Calculated band gap, formation energy and volume per atom for crystals that contain lithium

This table covers 13 crystals that contain lithium. Their band gap, formation energy and volume per atom were calculated in VASP 6.6.1 at the PBEsol level.

\begin{tabular}{lrrrr}
\hline
crystal & structure & band gap (eV) & formation energy (eV/atom) & volume per atom (Å³) \\
\hline
LiAlC2O6 & R-3 & 4.639 & -2.04 & 8.7 \\
Li12WMoN8 & P-4m2 & 2.865 & -0.84 & 9.7 \\
Li4Ge3SnN4O4 & P1 & 2.749 & -1.21 & 11.4 \\
NaLi2Y3S6 & C2/m & 1.941 & -1.89 & 20.5 \\
LiSbS2 & P-3m1 & 0.930 & -0.67 & 20.0 \\
LiCuHBr & P3m1 & 0.922 & -0.37 & 14.4 \\
LiInSn2O6 & Pmm2 & 0.878 & -1.58 & 13.8 \\
Li2CoNiO4 & C2/m & 0.000 & -1.48 & 8.1 \\
LiNbO2 & P-3m1 & 0.000 & -2.03 & 10.4 \\
Li3ScPd4 & Im-3m & 0.000 & -0.55 & 14.0 \\
Li3MgCd4 & P-4m2 & 0.000 & -0.25 & 18.5 \\
LiCuH2 & P4/mmm & 0.000 & -0.13 & 7.7 \\
LiPb & Fd-3m & 0.000 & -0.17 & 24.6 \\
\hline
\end{tabular}

Of all entries, LiPb has the largest volume per atom, at 24.6 Å³, and LiCuH2 the smallest, at 7.7 Å³. For these crystals, knowing the volume per atom says little about the formation energy.